We calculated the mean nearest-neighbour distance and lattice parameter c of 6 crystals of space group P4mm with vdW-DF, using SIESTA, and the results are collected in the following table. Unlike the other columns, the mean atomic mass is determined by the formula alone and is not a result of the calculations.

| crystal | mean nearest-neighbour distance (Å) | mean atomic mass (u) | c (Å) |
|---|---|---|---|
| BaTiO3 | 2.11 | 47 | 4.2992 |
| SrTiO3 | 2.09 | 37 | 4.0317 |
| PbTiO3 | 2.02 | 61 | 4.7944 |
| TiGeO3 | 1.94 | 34 | 4.7735 |
| MgTiO3 | 1.91 | 24 | 4.7128 |
| WMoO6 | 1.83 | 47 | 4.1667 |

The largest lattice parameter c in the table is that of PbTiO3, at 4.7944 Å, whereas SrTiO3, at 4.0317 Å, has the smallest. We find no systematic dependence of the lattice parameter c on the mean atomic mass among these crystals.